# Table of density, volume per atom and band gap for crystals that contain sulfur

For 21 crystals that contain sulfur, the table gives the density, volume per atom and band gap as calculated with optB88-vdW in VASP 6.6.1.

| crystal | structure | density (g/cm³) | volume per atom (Å³) | band gap (eV) |
|---|---|---|---|---|
| AlCuS2 | R3m | 3.39 | 18.938 | 0.000 |
| MgZnS2 | P4/mmm | 3.71 | 17.191 | 0.000 |
| TiSnS4 | P-6m2 | 3.87 | 21.077 | 0.000 |
| GeS | Pnma | 4.00 | 21.711 | 1.208 |
| ZnS | P6_3mc | 4.03 | 20.056 | 1.992 |
| ZnS | zinc blende | 4.04 | 20.039 | 1.967 |
| AlCuSeS | I2_12_12_1 | 4.10 | 20.397 | 1.300 |
| AgS2N | Imm2 | 4.18 | 18.476 | 0.000 |
| SnS2 | Fd-3m | 4.23 | 23.915 | 0.992 |
| WS3 | ReO3 type | 4.51 | 25.790 | 0.000 |
| Ga4TeSeS2 | P3m1 | 4.55 | 25.067 | 0.000 |
| MoS2 | P6_3/mmc | 4.84 | 18.295 | 0.902 |
| AlWS4 | C2/m | 5.01 | 18.711 | 0.000 |
| SnSeS | P6_3mc | 5.30 | 24.004 | 0.000 |
| Ga2TeS | P4/mmm | 5.49 | 22.618 | 0.000 |
| NiS | NiAs type | 5.58 | 13.502 | 0.000 |
| HfS2 | CdI2 type | 5.99 | 22.407 | 1.018 |
| Hg2SeS | Cm | 7.40 | 28.722 | 0.000 |
| Ni3Pb2S2 | R-3m | 8.53 | 18.207 | 0.000 |
| WTeS | R3m | 8.66 | 21.961 | 0.648 |
| ZrHfSO | P-6m2 | 8.90 | 14.828 | 0.000 |

Of all entries, Hg2SeS shows the largest volume per atom (28.722 Å³), while NiS shows the smallest volume per atom (13.502 Å³). Across the table, the band gap and the volume per atom vary without a clear pattern between them.